## Crystals of space group I4/mmm: calculated Young's modulus, volume per atom and bulk modulus

Calculations with PET-MAD-S 1.6 in UPET supplied the Young's modulus, volume per atom and bulk modulus shown here for 15 crystals of space group I4/mmm.

```
crystal,Young's modulus (GPa),volume per atom (Å³),bulk modulus (GPa)
Na4LiBr5,35,25.30,23.0
Bi2Cl5F,40,36.07,39.4
ZnHg2N2,61,15.22,90.9
ScCu2,110,14.92,100.0
Ba2HfO4,164,16.68,116.0
Cu2AgAu,101,14.50,123.8
NbGe2,299,16.21,133.8
Zn3AgPt4,174,14.74,174.2
Hf4CN2,352,13.52,191.2
Rh2IrSn,238,15.12,216.7
Hf2TiC3,418,11.81,220.0
Hf2TaC3,400,11.95,232.9
Zr3Nb2C5,405,12.26,233.2
Ta4CN2,282,12.02,245.0
Ta2W3CN4,282,10.71,310.7
```

In general, a larger volume per atom goes with a lower bulk modulus in this table. For NbGe2 (volume per atom 16.21 Å³, bulk modulus 133.8 GPa) and ScCu2 (volume per atom 14.92 Å³, bulk modulus 100.0 GPa), the tendency fails: the larger volume per atom belongs to NbGe2, yet its bulk modulus is higher.

Also against the trend: Rh2IrSn has a larger volume per atom than Cu2AgAu (15.12 Å³ vs. 14.50 Å³) but a higher bulk modulus (216.7 GPa vs. 123.8 GPa). ScCu2 and Rh2IrSn have nearly the same volume per atom (14.92 Å³ and 15.12 Å³) but clearly different bulk modulus: 100.0 GPa against 216.7 GPa.